# Films with (11-20) faces: band gap, electron affinity and ionisation energy

For 12 films with (11-20) faces, the table gives the band gap, electron affinity and ionisation energy. These are calculated values, obtained with r2SCAN in the unnamed code. Structures were relaxed with PBE first, and the properties were then calculated on those fixed structures with a different method.

```
crystal	crystal structure	film	band gap (eV)	electron affinity (eV)	ionisation energy (eV)
MgTiO3(11-20)	R-3	7.6 Å	3.152	3.985	7.1
KSbO3(11-20)	R-3	11.0 Å	2.829	3.788	6.6
MgZnCdO3(11-20)	P3m1	4.7 Å	1.505	4.054	5.6
GaInN2(11-20)	R3m	5.1 Å	0.788	4.522	5.3
GaIn4Sb5(11-20)	R3m	4.6 Å	1.261	3.786	5.0
AlBAs2(11-20)	R3m	13.0 Å	0.495	4.493	5.0
Al2Ga2InSb5(11-20)	R3m	8.9 Å	0.981	3.938	4.9
GaAlSb2(11-20)	R3m	11.0 Å	0.823	4.080	4.9
PtTeSe(11-20)	P3m1	3.9 Å	0.662	4.204	4.9
AlGaPN(11-20)	R3m	8.7 Å	0.400	4.425	4.8
GePb3C2(11-20)	P3m1	4.0 Å	0.614	4.185	4.8
Sn4PbTe2S3(11-20)	R3m	6.5 Å	0.594	3.885	4.5
```

Crystals with a larger band gap tend to have a higher ionisation energy as well, though the trend has exceptions. Al2Ga2InSb5(11-20) runs against this trend. Its band gap is larger than that of AlBAs2(11-20) (0.981 eV against 0.495 eV), yet its ionisation energy is lower (4.9 eV against 5.0 eV). Averaged over the 3 crystals that contain oxygen, the band gap is 2.495 eV, compared with 0.735 eV for the rest.